Computed density of states near the Fermi level and Fermi velocity of crystals that contain nickel

We calculated density of states near the Fermi level and Fermi velocity for 6 crystals that contain nickel. The runs used rVV10 in the unnamed code. Results are in the table. The mean atomic mass is not a calculated result. It follows from the formula.

```
crystal            DOS within 0.2 eV of the Fermi level (states/eV per atom)  mean atomic mass (u)  mean Fermi velocity (×10⁵ m/s)
NiCl2 (P4/mmm)                                                          1.03                 43.20                           2.680
NiO2 (fluorite)                                                         0.84                 30.23                           2.479
NiCuAgSn (Pmmm)                                                         0.48                 87.20                           6.486
NiS2 (CdI2 type)                                                        0.46                 40.94                           3.849
Al2Ni (CdI2 type)                                                       0.42                 37.55                           5.731
AlNiCu2 (F-43m)                                                         0.42                 53.19                           7.908
```

Sorting by Fermi velocity roughly reverses the order by density of states near the Fermi level. A higher Fermi velocity mostly means a lower density of states near the Fermi level. NiCl2 and NiO2 go against this. NiCl2 has the higher Fermi velocity (2.680 ×10⁵ m/s against 2.479 ×10⁵ m/s), yet its density of states near the Fermi level is higher: 1.03 states/eV per atom against 0.84 states/eV per atom.